Comparing density of states near the Fermi level and work function among sheets that contain platinum

The table below lists the calculated density of states near the Fermi level and work function of 7 sheets that contain platinum, obtained with PBEsol in VASP 6.6.1.

| crystal | DOS within 0.2 eV of the Fermi level (states/eV per atom) | work function (eV) |
|---|---|---|
| PtMoS4 | 0.52 | 5.46 |
| Pt2WO6 | 0.83 | 7.10 |
| VPtSe2S2 | 0.38 | 5.32 |
| PtTe | 0.58 | 4.63 |
| CoPtBr4 | 1.19 | 4.94 |
| PtWSe2S2 | 0.49 | 5.08 |
| PtS | 0.53 | 5.32 |

We find no consistent pattern linking the density of states near the Fermi level to the work function in this table. Of all entries, Pt2WO6 shows the largest work function, 7.10 eV, and PtTe the smallest, 4.63 eV.